## Calculated band gaps of crystals that contain lithium

For 13 crystals that contain lithium, the band gaps listed here come from calculations with HSE06@PBE, carried out in GPAW. The structures themselves were not optimized in this step but had already been relaxed with PBE. Unlike the other columns, the mean atomic mass needs no calculation of this kind, since it comes straight from the formula.

```
crystal,structure,band gap (eV),mean atomic mass (u)
Li2NbSbS6,R3,0.70,42
Ca4LiGaAs4,Cm,0.80,54
Cs2LiSbBr6,Amm2,0.95,87
Li3Sb,Fm-3m,1.19,36
Li2HfWS6,R3,1.45,57
Li2NbPS6,R3,1.71,33
Li4GeS3O,Cmc2_1,2.86,24
Li3PSe2S2,P-42m,2.88,34
Li2ZrN2,P-3m1,2.95,27
Li2TaNbO6,Fm-3m,3.78,38
Li6Se2ICl,P4/mmm,4.19,36
CaLiInF6,P-31c,7.66,31
Na5LiF6,C2/m,8.49,20
```

There is a general trend linking the two properties. Crystals whose band gap is larger mostly have a mean atomic mass that is lower. The trend does not always hold. Li2TaNbO6 has a larger band gap than Li2NbPS6 (3.78 eV against 1.71 eV), yet its mean atomic mass is higher: 38 u compared with 33 u. A mean band gap of 0.95 eV for the 3 crystals that contain antimony stands against 3.68 eV for all the others. Li2NbSbS6 has the smallest band gap in the table (0.70 eV), and Na5LiF6 the largest (8.49 eV). It is worth keeping in mind that such calculations do not reveal whether every one of these crystals can be synthesised. Some are known only as theoretical structures.